**Overview of the calculated defect formation energy, outward shift of the neighbours and maximum shift of a host atom of nickel vacancies**

Listed below are the defect formation energy, outward shift of the neighbours and maximum shift of a host atom of 8 nickel vacancies, as calculated with PET-OMAD-S in UPET 0.3.1.

<table>
<tr><th>crystal</th><th>crystal structure</th><th>defect</th><th>defect formation energy (eV)</th><th>mean outward shift of neighbours (Å)</th><th>max. shift of a host atom (Å)</th></tr>
<tr><td>NiTe</td><td>NiAs type</td><td>Ni vacancy, +0.5% biaxial strain in the (0001) plane, cell of 31 atoms</td><td>-0.39</td><td>-0.02</td><td>0.04</td></tr>
<tr><td>Ni2P</td><td>P-62m</td><td>Ni vacancy (11-fold site), cell of 26 atoms</td><td>-0.20</td><td>0.00</td><td>0.09</td></tr>
<tr><td>Al5Ni3</td><td>P4/mmm</td><td>Ni vacancy (site 3 of 3), cell of 31 atoms</td><td>0.00</td><td>-0.03</td><td>0.19</td></tr>
<tr><td>NiAs</td><td>NiAs type</td><td>Ni vacancy, cell of 31 atoms</td><td>0.24</td><td>-0.05</td><td>0.14</td></tr>
<tr><td>Ni3Sn</td><td>Pmmn</td><td>Ni vacancy (site 1 of 2), cell of 31 atoms</td><td>0.56</td><td>-0.02</td><td>0.12</td></tr>
<tr><td>Al4Ni3</td><td>C2/m</td><td>Ni vacancy (8-fold site), cell of 34 atoms</td><td>0.59</td><td>-0.02</td><td>0.12</td></tr>
<tr><td>NiS</td><td>P4_2/mmc</td><td>Ni vacancy, cell of 31 atoms</td><td>0.81</td><td>0.01</td><td>0.08</td></tr>
<tr><td>NiB</td><td>Cmcm</td><td>Ni vacancy, cell of 23 atoms</td><td>1.40</td><td>-0.02</td><td>0.09</td></tr>
</table>

Values of the outward shift of the neighbours range from -0.05 Å for the Ni vacancy in NiAs to 0.01 Å for the Ni vacancy in NiS. Crystals with a larger maximum shift of a host atom tend to have a smaller outward shift of the neighbours. The tendency does not hold for the Ni vacancy in Ni2P and the Ni vacancy in NiTe. With a maximum shift of a host atom of 0.09 Å, the Ni vacancy in Ni2P exceeds the Ni vacancy in NiTe (0.04 Å), but its outward shift of the neighbours, 0.00 Å, is larger than that of the Ni vacancy in NiTe, -0.02 Å. The defect energies are stated for neutral defects, with atoms exchanged with the pure elements.